This section collects the bulk modulus, Poisson's ratio and Young's modulus of 10 crystals that contain platinum. Every value was obtained from MACE-MPA-0 calculations carried out in MACE 0.3.16.

```
crystal         structure  bulk modulus (GPa)  Poisson's ratio  Young's modulus (GPa)
PtIrW2               Pmm2                 349             0.30                 418.31
PtSi                 Pnma                 193             0.35                 177.87
TiAlCoPt             P4mm                 185             0.39                 124.17
Fe3Ni2Pt             Pmma                 185             0.31                 208.36
PtP2                 Pa-3                 182             0.25                 268.31
CoPtSi       half-Heusler                 181             0.34                 173.62
Al5Ni2Pt2Ir            Cm                 152             0.31                 170.60
Pd5PtC2                C2                 148             0.40                  93.01
Ti4Pt4Sn3Pb         P-43m                 127             0.34                 120.20
Sr3Pt2O7             C2/m                 122             0.32                 129.77
```

Among all entries, the highest Poisson's ratio is found for Pd5PtC2 and the lowest Poisson's ratio for PtP2, with values of 0.40 and 0.25 respectively. The Poisson's ratio and the Young's modulus broadly move in opposite directions. Where the Poisson's ratio is higher, the Young's modulus is usually lower. A counterexample is provided by PtSi, whose Poisson's ratio of 0.35 is higher than the 0.32 of Sr3Pt2O7, while its Young's modulus of 177.87 GPa is higher than that of Sr3Pt2O7, which is 129.77 GPa.